PET-OMat-S+D3(BJ) calculations in UPET 0.3.1 supplied the mean nearest-neighbour distance and layer spacing of the 19 sheets that contain molybdenum in the following table.

| crystal | form | mean nearest-neighbour distance (Å) | layer spacing (Å) |
|---|---|---|---|
| WMo2Se6 | 2 layers | 2.5295 | 6.3872 |
| MoTeS | 3 layers | 2.5144 | 6.5080 |
| MoSe2 | 5 layers | 2.5261 | 6.3462 |
| MoTeSe | 5 layers | 2.5954 | 6.6524 |
| WMoSeS3 | 2 layers | 2.4222 | 6.2297 |
| WMoSe3S | 4 layers | 2.4684 | 6.3504 |
| WMoTe2Se2 | 2 layers | 2.6135 | 6.7733 |
| WMo2S6 | 2 layers | 2.4011 | 6.1258 |
| Mo3TeSe4S | 2 layers | 2.5050 | 6.4714 |
| Mo2Se3S | 2 layers | 2.4619 | 6.2759 |
| WMoTe4 | 3 layers | 2.7188 | 6.8785 |
| CrMoSO5 | 2 layers | 1.7188 | 5.0835 |
| MoSeS | 5 layers | 2.4429 | 6.2450 |
| WMoS4 | 2 layers | 2.4024 | 6.1430 |
| WMoO4 | 2 layers | 2.0467 | 5.0564 |
| Mo2TeS3 | 2 layers | 2.4501 | 6.4299 |
| WMoTeSe3 | 2 layers | 2.5635 | 6.5974 |
| MoS2 | 5 layers | 2.3976 | 6.1011 |
| Mo2SeS3 | 4 layers | 2.4180 | 6.1907 |

The mean nearest-neighbour distance and the layer spacing broadly go together: crystals whose mean nearest-neighbour distance is larger mostly have a larger layer spacing. An exception is MoSe2: its mean nearest-neighbour distance is larger than that of Mo2TeS3 (2.5261 Å against 2.4501 Å), yet its layer spacing is smaller (6.3462 Å against 6.4299 Å). The largest layer spacing belongs to WMoTe4 (6.8785 Å) and the smallest to WMoO4 (5.0564 Å).